### A table of maximum atomic spin moment and density for crystals of space group P4/mmm

For 13 crystals of space group P4/mmm, the maximum atomic spin moment and density were calculated with PBE, using Quantum ESPRESSO 7.5. The results are gathered in the table below. Unlike the other columns, the mean atomic mass does not come from the calculations but from the formula of each crystal. It should be kept in mind that these calculations say nothing about whether every crystal here can be made. Some are known only as calculated structures.

```
crystal,max. spin moment of an atom (μB),mean atomic mass (u),density (g/cm³)
Ba2MnHgO4,2.370,74.27,6.28
Mn3Zn2Al,3.021,53.76,6.65
KNiF3,1.637,30.96,3.81
RbLaRu2O6,0.236,52.25,6.89
Ba2TaMnO6,3.326,60.65,7.32
Fe2CoPd,2.914,69.26,9.05
CoAg,1.869,83.40,9.53
Mn2FeNi,0.813,56.10,8.76
CaCoO2,1.755,32.75,4.64
Co9PdPt2,1.908,85.58,11.63
BaFe2PbO6,2.860,55.22,7.57
FeNi,2.708,57.27,8.37
LiCoO2,1.902,24.47,4.94
```

The density ranges from 3.81 g/cm³ for KNiF3 to 11.63 g/cm³ for Co9PdPt2. There is a tendency in the table for the density to be higher where the mean atomic mass is higher. An exception is Ba2MnHgO4. Its mean atomic mass (74.27 u) is higher than that of Mn2FeNi (56.10 u), while its density (6.28 g/cm³) is lower than that of Mn2FeNi (8.76 g/cm³). Ba2MnHgO4 is less dense than Mn2FeNi even though its atoms are heavier. The explanation lies in the volume per atom, which is 19.6 Å³ for Ba2MnHgO4 and 10.6 Å³ for Mn2FeNi. Density is the mean atomic mass divided by this volume, so the extra room more than offsets the extra mass. If we take the 6 crystals that contain oxygen, their mean density is 6.27 g/cm³. For the remaining crystals it is 8.26 g/cm³.